### Elastic constant C11, Debye temperature and elastic constant C13 of crystals of space group P3m1

Calculated values of elastic constant C11, Debye temperature and elastic constant C13 for 9 crystals of space group P3m1 follow. Method: SevenNet-0. Program: SevenNet. The mean atomic mass is taken from the formula, not from any calculation.

```
crystal,C11 (GPa),elastic Debye temperature (K),C13 (GPa),mean atomic mass (u)
Ta2NbCN2,435.9,486,174.7,82
NbVCN,402.9,596,154.8,42
TaSi2C3,331.6,519,132.4,46
Zn3HgO4,144.2,268,90.2,58
Al2GaP3,124.6,390,55.0,36
Al2GaAs3,111.9,322,38.8,58
Al2GaSb3,70.9,209,33.6,81
Zn2Cd2TeSe3,63.9,180,31.3,90
Cd3TeSeS,57.4,161,30.6,96
```

Every crystal holds the same place in the order of elastic constant C11 as in the order of elastic constant C13.